Each row of the table is one of 8 elemental crystals. The density and volume per atom are given for each. The calculations used PBEsol and were run in the unnamed plane-wave code.

| crystal | structure | density (g/cm³) | volume per atom (Å³) |
|---|---|---|---|
| Sn | Im-3m | 4.50 | 43.76 |
| Zr | Ibam | 6.75 | 22.43 |
| Rb | R-3m | 1.61 | 88.37 |
| Cl | diamond | 1.87 | 31.48 |
| Au | Cmcm | 19.20 | 17.04 |
| In | Pm-3m | 6.96 | 27.39 |
| Pt | diamond | 14.08 | 23.06 |
| Sb | hcp | 7.73 | 26.15 |

The volume per atom and the density tend to move in opposite directions in this table. A crystal with a larger volume per atom will most often have a lower density. A few may break the pattern. Here is a case that breaks the rule. Sb has a volume per atom of 26.15 Å³, Zr one of 22.43 Å³. So the volume per atom is larger for Sb. Its density is 7.73 g/cm³, though, and that is higher than 6.75 g/cm³ for Zr. The higher density of Sb comes from heavier atoms alone. Its mean atomic mass is 121.8 u, against 91.2 u for Zr. This outweighs its larger volume per atom. Start with the extremes. Rb has the largest volume per atom in the table, at 88.37 Å³. Au has the smallest, at 17.04 Å³.